For this exercise we calculated the mean nearest-neighbour distance, minimum direct gap and density of 9 crystals that contain oxygen with optB88-vdW, using CP2K, and collected the results in the table. The mean atomic mass is included for comparison. It is taken from the formula and does not depend on the calculations.

| crystal | structure | mean atomic mass (u) | mean nearest-neighbour distance (Å) | minimum direct gap (eV) | density (g/cm³) |
|---|---|---|---|---|---|
| AgBiO2 | R-3m | 87.2 | 2.18 | 2.0 | 7.5 |
| Sn2Pb3O7 | I4/mmm | 80.9 | 2.21 | 2.0 | 8.8 |
| Lu2O3 | R3m | 79.6 | 2.17 | 2.7 | 9.2 |
| BaO2 | I4/mmm | 56.4 | 1.92 | 2.5 | 5.5 |
| Ba2TiO4 | I4/mmm | 55.2 | 2.23 | 2.0 | 5.8 |
| SrZrO3 | cubic perovskite | 45.4 | 2.26 | 3.7 | 5.2 |
| LiIO3 | P6_3 | 36.4 | 1.95 | 2.8 | 4.5 |
| SiO2 | I4_1/amd | 20.0 | 1.77 | 6.6 | 3.8 |
| LiAlO2 | I-42d | 16.5 | 1.83 | 5.4 | 2.7 |

In most cases, the crystal with the higher mean atomic mass has the smaller minimum direct gap. Lu2O3 and Ba2TiO4 go against this. The mean atomic mass is higher for Lu2O3 (79.6 u) than for Ba2TiO4 (55.2 u), whereas the minimum direct gap of Lu2O3, 2.7 eV, is larger than that of Ba2TiO4, 2.0 eV.